### Volume per atom and elastic constant C44 for crystals of three elements

For 11 crystals of three elements we ran PET-OMat-S calculations in UPET. The table shows the resulting volume per atom and elastic constant C44.

```
crystal,volume per atom (Å³),C44 (GPa)
CdAg2Pb (F-43m),22.355,4
Ga4InBi5 (R3m),35.151,15
MgTaHg6 (P-6m2),21.564,15
Zr3Ta2Al (R32),20.228,24
Si3Ge3P8 (P-6),22.972,29
Al5Cu5Ru2 (R3),13.540,57
MnFe3Co10 (P3m1),10.733,71
VIrSi (half-Heusler),15.845,93
Zr7HfN8 (I4/mmm),12.074,101
Al5NiRh4 (P4/m),13.256,108
FeCo2Si (Heusler),11.084,119
```

If you compare pairs of crystals, the one with the larger volume per atom mostly has the lower elastic constant C44. An example that breaks the pattern: Al5NiRh4 (volume per atom 13.256 Å³, elastic constant C44 108 GPa) and MnFe3Co10 (volume per atom 10.733 Å³, elastic constant C44 71 GPa). Although the volume per atom of Al5NiRh4 is larger, its elastic constant C44 is higher.